Data on crystals of three elements: bulk modulus and estimated Vickers hardness

The table lists the bulk modulus and estimated Vickers hardness of 6 crystals of three elements, calculated with MACE-MPA-0 in MACE 0.3.16.

```
crystal,structure,bulk modulus (GPa),estimated Vickers hardness (GPa)
In6SbAs5,P3m1,49,2.9
In4As3P,Pc,57,3.4
AlGa2Sb3,P3m1,51,3.9
GaInAs2,P-4m2,56,3.7
SiGeSn2,P2_1/m,52,2.8
Si5Sn2C,Cmm2,66,3.6
```

At 66 GPa, the bulk modulus of Si5Sn2C is the highest in the table. The lowest is that of In6SbAs5, at 49 GPa. Here the bulk modulus shows no consistent relation to the estimated Vickers hardness.